## Mean nearest-neighbour distance and density: results for crystals of space group Pmn2_1

This table holds mean nearest-neighbour distance and density for 9 crystals of space group Pmn2_1. The calculations used r2SCAN as implemented in VASP. The column with mean atomic mass needs no calculation. The formula fixes it.

\begin{tabular}{lrrr}
\hline
crystal & mean nearest-neighbour distance (Å) & density (g/cm³) & mean atomic mass (u) \\
\hline
Ga2In4Sb3As3 & 2.6173 & 5.5 & 99.1 \\
AlCuTe2 & 2.5690 & 5.2 & 86.4 \\
AlCuSe2 & 2.3545 & 4.7 & 62.1 \\
CoPtSiGe & 2.3467 & 10.5 & 88.7 \\
InAgS2 & 2.4481 & 4.8 & 71.7 \\
CdSnSb2 & 2.7996 & 5.6 & 118.7 \\
AlCuS2 & 2.2198 & 3.5 & 38.7 \\
TiNbO4 & 1.9695 & 5.1 & 34.1 \\
CdCu2SiO4 & 1.7943 & 5.8 & 41.4 \\
\hline
\end{tabular}

A larger mean nearest-neighbour distance tends to go with a higher mean atomic mass. Not all crystals follow this. InAgS2 has a larger mean nearest-neighbour distance than CoPtSiGe, 2.4481 Å against 2.3467 Å. Its mean atomic mass, 71.7 u, is still lower than the 88.7 u of CoPtSiGe.